This table collects calculated mean nearest-neighbour distance, density and minimum direct gap for 7 crystals of space group Immm. The method throughout is LDA, and the program is GPAW 26.7.0. The mean atomic mass is not a result of the calculations. It follows directly from the chemical formula.

```
crystal    mean nearest-neighbour distance (Å)  density (g/cm³)  minimum direct gap (eV)  mean atomic mass (u)
ZrHf2TiO8                               1.9945             7.40                      2.7                    52
Sc2InN3                                 2.1993             6.05                      1.6                    41
Hf3TiO8                                 1.9948             8.45                      2.7                    59
SiGe3O8                                 1.8226             5.84                      2.4                    31
ZrTiSi2O8                               1.8286             4.71                      1.3                    27
LiC                                     1.7011             1.44                      3.3                     9
ZrTiGe2O8                               1.9153             5.56                      1.4                    34
```

Broadly, the density follows the mean atomic mass: a higher mean atomic mass mostly goes with a higher density. Compare ZrTiGe2O8 with SiGe3O8: the mean atomic mass of ZrTiGe2O8 is higher (34 u against 31 u), while its density is lower (5.56 g/cm³ against 5.84 g/cm³). This runs against the tendency. ZrTiGe2O8 has heavier atoms than SiGe3O8 and is still less dense. The larger volume per atom of ZrTiGe2O8, 10.3 Å³ compared with 8.9 Å³, accounts for this, since density is mean atomic mass divided by volume per atom.